Density, formation energy and volume per atom for a set of crystals that contain sulfur

With PBEsol+D3(BJ)-ATM in the unnamed code, the density, formation energy and volume per atom were calculated for 11 crystals that contain sulfur. The table collects the results. Mean atomic masses are derived from the formulas and do not come from the calculations.

```
crystal            density (g/cm³)  mean atomic mass (u)  formation energy (eV/atom)  volume per atom (Å³)
WSeS (R3m)                    9.26                 98.29                       −0.81                17.628
WMoSe2S2 (P-6m2)              7.86                 83.64                       −0.86                17.673
ReMoS4 (P-6m2)                7.02                 68.40                       −0.78                16.171
ReMo3S8 (P-6m2)               6.18                 60.88                       −0.93                16.348
Hf3SnS8 (P2)                  6.01                 75.89                       −1.31                20.962
TiReS4 (P-6m2)                6.00                 60.39                       −0.92                16.707
TaMo3S8 (P-6m2)               5.96                 60.44                       −1.11                16.839
NbMo3S8 (P-6m2)               5.25                 53.10                       −1.11                16.784
Zr4Se3S5 (Cm)                 4.88                 63.51                       −1.55                21.612
GaInS2 (P-6m2)                4.56                 62.17                       −0.64                22.617
AlGaIn2S6 (P-6m2)             4.27                 51.87                       −0.75                20.186
```

A higher density usually goes with a higher mean atomic mass in this table, with some exceptions. Not every pair follows this. TiReS4 has a higher density than Zr4Se3S5, 6.00 g/cm³ against 4.88 g/cm³, yet its mean atomic mass is lower: 60.39 u against 63.51 u. For Zr4Se3S5, the heavier atoms are outweighed by a larger volume per atom: 21.612 Å³ against 16.707 Å³ for TiReS4. This is why Zr4Se3S5 is the less dense of the two.